## A survey of ionisation energy, minimum direct gap and electron affinity in films that contain sodium

Here we compare 10 films that contain sodium in terms of their ionisation energy, minimum direct gap and electron affinity. The values were computed with HSE06, using VASP 6.6.1. Before these calculations, all structures were relaxed with PBEsol.

| crystal | crystal structure | film | ionisation energy (eV) | minimum direct gap (eV) | electron affinity (eV) |
|---|---|---|---|---|---|
| NaLiCl2(110) | P4/mmm | 10.7 Å | 7.7 | 6.59 | 1.13 |
| Na3I2Br(11-20) | P-6m2 | 4.3 Å | 7.3 | 5.10 | 2.19 |
| NaBr(110) | rock salt | 8.4 Å | 6.9 | 4.88 | 2.02 |
| NaAlO2(11-20) | R-3m | 8.6 Å | 6.1 | 4.54 | 1.61 |
| KNaI2(11-20) | R-3m | 9.4 Å | 6.2 | 4.42 | 1.82 |
| KNaLi2Te2(110) | Pmma | 9.3 Å | 4.8 | 2.82 | 1.98 |
| NaInSe2(11-20) | R-3m | 7.9 Å | 6.1 | 2.77 | 3.28 |
| Na3LiS4(11-20) | P-6m2 | 10.8 Å | 4.8 | 2.32 | 2.57 |
| Na3Sb(0001) | P6_3/mmc | 18.9 Å | 3.2 | 1.12 | 2.07 |
| Na3Bi(0001) | P6_3/mmc | 14.4 Å | 3.1 | 0.45 | 2.65 |

In this set, no crystal exceeds NaLiCl2(110) in ionisation energy (7.7 eV), and none falls below Na3Bi(0001) (3.1 eV). The ionisation energy and the minimum direct gap broadly go together: where the ionisation energy is higher, the minimum direct gap is usually larger as well. A counterexample is provided by KNaI2(11-20) and NaAlO2(11-20). With an ionisation energy of 6.2 eV, KNaI2(11-20) lies above NaAlO2(11-20) at 6.1 eV, but its minimum direct gap, at 4.42 eV, is smaller than the 4.54 eV found for NaAlO2(11-20).